The table lists the maximum shift of a host atom and gap between filled and empty levels of 11 silicon vacancies in crystals that contain oxygen, calculated with PBEsol in Quantum ESPRESSO 7.5.

| crystal | crystal structure | defect | max. shift of a host atom (Å) | gap between filled and empty levels (eV) |
|---|---|---|---|---|
| SiGeO4 | I-4 | Si vacancy, cell of 29 atoms | 0.91 | 3.28 |
| TiSi2O6 | C222 | Si vacancy, cell of 35 atoms | 1.20 | 2.62 |
| ZrSiO4 | Imm2 | Si vacancy, cell of 35 atoms | 1.95 | 2.55 |
| Si3GeO8 | C2 | Si vacancy (site 2 of 2), cell of 23 atoms | 0.94 | 1.10 |
| SiO2 | P4_12_12 | Si vacancy, cell of 23 atoms | 0.56 | 0.91 |
| Al2SiO5 | P-1 | Si vacancy (site 1 of 2), cell of 31 atoms | 0.23 | 0.12 |
| HfTiSi2O8 | I-4m2 | Si vacancy (site 1 of 2), cell of 35 atoms | 0.60 | 0.06 |
| SnSiO4 | P-42_1m | Si vacancy, cell of 23 atoms | 0.41 | 0.00 |
| HfSiO4 | Cmmm | Si vacancy, cell of 23 atoms | 0.65 | 0.00 |
| ZrHfSi2O8 | I-4m2 | Si vacancy (site 1 of 2), cell of 35 atoms | 0.08 | 0.00 |
| TiSiO4 | F-43m | Si vacancy, cell of 23 atoms | 0.05 | 0.00 |

The maximum shift of a host atom tends to be larger where the gap between filled and empty levels is larger. An exception: the gap between filled and empty levels of the Si vacancy in Al2SiO5 is larger than that of the Si vacancy in HfSiO4 (0.12 eV against 0.00 eV), but its maximum shift of a host atom is smaller (0.23 Å against 0.65 Å). Of the crystals, 3 contain hafnium. Their mean gap between filled and empty levels is 0.02 eV, against 1.32 eV for the others.